The table below lists the change in volume per atom, distance to the site's neighbours and density of states near the Fermi level of 13 zirconium-doped crystals, all calculated with PBE in the unnamed plane-wave code.

```
crystal     crystal structure                      defect  change in volume (%)  mean distance to neighbours (Å)  DOS within 0.4 eV of the Fermi level (states/eV per atom)
NaBi                   P4/mmm  Zr-doped, cell of 32 atoms                 0.618                             3.37                                                       0.40
YAuGe                  P6_3mc  Zr-doped, cell of 24 atoms                -1.425                             3.20                                                       0.29
HfTa2C3                  Immm  Zr-doped, cell of 30 atoms                 0.981                             2.31                                                       0.27
NbMoN2                   P3m1  Zr-doped, cell of 32 atoms                 0.810                             2.30                                                       0.32
HfOs2                P6_3/mmc  Zr-doped, cell of 36 atoms                 0.084                             3.10                                                       0.90
HfTiN2                   Pmmn  Zr-doped, cell of 32 atoms                 1.593                             2.24                                                       0.34
TiTaSi4                  F222  Zr-doped, cell of 36 atoms                 1.306                             2.90                                                       0.28
HfTiSi2Ge2               F222  Zr-doped, cell of 36 atoms                 1.135                             2.86                                                       0.36
VO2                  P4_2/mnm  Zr-doped, cell of 24 atoms                 3.832                             2.09                                                       0.46
Ti3TaSi4                 Pmmm  Zr-doped, cell of 32 atoms                 0.846                             2.85                                                       0.61
TaNbC2                   R-3m  Zr-doped, cell of 28 atoms                 0.923                             2.29                                                       0.33
Hf5TiN6                 P-3m1  Zr-doped, cell of 48 atoms                 0.122                             2.28                                                       0.33
TaNbCoRu5                Immm  Zr-doped, cell of 32 atoms                 0.658                             2.78                                                       1.15
```

Within this set, knowing the change in volume per atom of a crystal said little about its density of states near the Fermi level. The density of states near the Fermi level ranged from 0.27 states/eV per atom for Zr-doped HfTa2C3 to 1.15 states/eV per atom for Zr-doped TaNbCoRu5, so these two crystals had the lowest and the highest density of states near the Fermi level in the set.